### Table of band gaps for crystals that contain scandium

The table holds calculated band gaps. It covers 7 crystals that contain scandium. The method is LDA, and the program is FLEUR MaX-R8.1. Before these calculations, all structures had been relaxed with r2SCAN. The mean atomic mass is derived from the formula, not from the calculations.

\begin{tabular}{lrrr}
\hline
crystal & structure & band gap (eV) & mean atomic mass (u) \\
\hline
ScTa & P-3m1 & 0.00 & 112.95 \\
ScAg & CsCl type & 0.00 & 76.41 \\
Sc3InB & Pm-3m & 0.00 & 52.10 \\
YSc2In2N5 & I4/mmm & 0.39 & 47.85 \\
Sc4InN5 & I4/m & 0.86 & 36.47 \\
Sc4GaN5 & I4/m & 0.47 & 31.96 \\
Sc4AlN5 & I4/m & 0.18 & 27.68 \\
\hline
\end{tabular}

- In Sc4AlN5 0.18 eV, Sc4GaN5 0.47 eV, Sc4InN5 0.86 eV, one element goes down its group of the periodic table. The band gap increases steadily along the series.
- A larger band gap tends to go with a lower mean atomic mass.
- Compare Sc4InN5 with Sc4AlN5. The band gap of Sc4InN5, 0.86 eV, is larger than the 0.18 eV of Sc4AlN5. The mean atomic mass of Sc4InN5, 36.47 u, is higher than the 27.68 u of Sc4AlN5. This goes against the tendency.
- The mean band gap is 0.47 eV for the 4 crystals that contain nitrogen. For the remaining crystals it is 0.00 eV.

With LDA, calculated band gaps typically fall short of measured ones.